Computed values: work function and surface energy of films that contain hafnium

The table lists the work function and surface energy of 15 films that contain hafnium. All values were calculated with PBEsol in GPAW 26.7.0.

| crystal | crystal structure | film | work function (eV) | surface energy (J/m²) |
|---|---|---|---|---|
| HfAl(110) | Cmcm | 9.3 Å | 3.2 | 2.29 |
| Hf3Sb2S3(10-10) | P-62m | 18.8 Å | 4.4 | 1.29 |
| Hf2P2S(11-20) | P-3m1 | 3.8 Å | 4.5 | 0.71 |
| Hf2Ti3N5(001) | Immm | 7.6 Å | 3.7 | 3.15 |
| HfNb2(11-20) | P-3m1 | 7.1 Å | 4.6 | 2.08 |
| Hf2TiC3(001) | Immm | 14.3 Å | 3.5 | 3.83 |
| HfMoSi(100) | Pnma | 6.9 Å | 3.3 | 3.21 |
| HfOs(110) | CsCl type | 9.1 Å | 4.6 | 2.84 |
| ZrHf2MoPb2(001) | Immm | 7.6 Å | 4.2 | 0.68 |
| Hf3Si2(100) | P4/mbm | 7.0 Å | 3.9 | 2.59 |
| Hf2W2N5(010) | C2/m | 6.4 Å | 3.0 | 1.49 |
| HfTa2Si4Ge2(001) | C222 | 13.4 Å | 4.3 | 2.68 |
| HfPdSi(010) | Pnma | 3.8 Å | 4.6 | 2.21 |
| SrHf5(110) | P2/m | 11.1 Å | 2.9 | 1.26 |
| HfTi3(0001) | P6_3/mmc | 7.0 Å | 4.5 | 2.10 |

No clear trend links the work function to the surface energy in these crystals.